### Project table of films that contain strontium with ionisation energy and electron affinity

For this entry we calculated the ionisation energy and electron affinity of 9 films that contain strontium, using LDA as implemented in SIESTA 5.4.2. We did not relax the structures again here. They come from an earlier relaxation with PBE.

```json
[
  {"crystal": "Sr2H3I(11-20)", "crystal structure": "P-3m1", "film": "10.6 Å", "ionisation energy (eV)": 3.48, "electron affinity (eV)": 1.254},
  {"crystal": "SrTiNi2Sb2(11-20)", "crystal structure": "R3m", "film": "8.6 Å", "ionisation energy (eV)": 3.59, "electron affinity (eV)": 3.450},
  {"crystal": "SrFe2As2(101)", "crystal structure": "I4/mmm", "film": "3.8 Å", "ionisation energy (eV)": 4.55, "electron affinity (eV)": 4.503},
  {"crystal": "Sr3Ca2PbCl12(11-20)", "crystal structure": "–", "film": "8 Å, Ca at the surface", "ionisation energy (eV)": 6.10, "electron affinity (eV)": 2.413},
  {"crystal": "SrPbCl4(11-20)", "crystal structure": "–", "film": "8 Å, Pb at the surface", "ionisation energy (eV)": 6.31, "electron affinity (eV)": 3.072},
  {"crystal": "Sr3Ge2PbCl12(11-20)", "crystal structure": "–", "film": "8 Å, Ge at the surface", "ionisation energy (eV)": 6.44, "electron affinity (eV)": 3.418},
  {"crystal": "Sr3Hg2PbCl12(11-20)", "crystal structure": "–", "film": "8 Å, Hg at the surface", "ionisation energy (eV)": 6.46, "electron affinity (eV)": 4.033},
  {"crystal": "SrMoO4(001)", "crystal structure": "I4_1/a", "film": "6.1 Å", "ionisation energy (eV)": 7.08, "electron affinity (eV)": 3.423},
  {"crystal": "SrMgF4(010)", "crystal structure": "Cmc2_1", "film": "14.7 Å", "ionisation energy (eV)": 7.96, "electron affinity (eV)": 1.876}
]
```

We see no clear connection between the electron affinity and the ionisation energy in these crystals. The electron affinity barely differs between SrTiNi2Sb2(11-20) (3.450 eV) and SrMoO4(001) (3.423 eV). The ionisation energy does: 3.59 eV against 7.08 eV. The ionisation energy ranges from 3.48 eV for Sr2H3I(11-20) up to 7.96 eV for SrMgF4(010).